### Formation energy, mean nearest-neighbour distance and density for a set of crystals that contain tungsten

Given: the formation energy, mean nearest-neighbour distance and density of 16 crystals that contain tungsten, as calculated with PBE in GPAW 26.7.0. The mean atomic mass is not a calculated result. It follows from the formula.

```
crystal,formation energy (eV/atom),mean nearest-neighbour distance (Å),density (g/cm³),mean atomic mass (u)
Ca2WSeO8 (I-4),-2.129,1.8578,4.926,39.2
Co2WMoO8 (P2),-1.599,1.8861,6.646,43.8
HfWO5 (Pm),-2.597,1.9023,7.475,63.2
CoNi2WO6 (R3),-1.197,1.9555,7.240,45.6
WMo3N2 (Imm2),-0.250,2.1157,11.329,83.3
Cr3Ga2W3 (Pmm2),0.079,2.4649,12.477,105.9
Ta2WSi6 (C222),-0.400,2.5657,9.181,79.4
AlAgPt2W12 (P2/m),0.130,2.5703,17.785,170.7
Ta3WSi2 (C2),-0.445,2.5790,13.649,130.5
WSiGe (Cm),-0.113,2.6282,10.814,94.9
Mn2WSn (Heusler),0.162,2.6389,12.102,103.1
NbW3Si7Ge (I4mm),-0.316,2.6449,8.928,76.1
ZrWGe4 (P2),-0.224,2.6728,9.353,94.3
TaAl5CuW (P4/mmm),-0.152,2.6877,7.642,70.4
WMoSb2 (P-6m2),0.465,2.7409,10.890,130.8
W2Mo (Cmmm),-0.003,2.7476,16.040,154.5
```

W2Mo has the largest mean nearest-neighbour distance in the table, 2.7476 Å. Ca2WSeO8 has the smallest mean nearest-neighbour distance, 1.8578 Å. As a tendency, the mean nearest-neighbour distance is larger where the formation energy is higher. Cr3Ga2W3 breaks this tendency: its formation energy is higher than that of NbW3Si7Ge (0.079 eV/atom against -0.316 eV/atom), yet its mean nearest-neighbour distance is smaller (2.4649 Å against 2.6449 Å). Volumes from PBE are usually slightly larger than measured ones, which makes the densities slightly too low.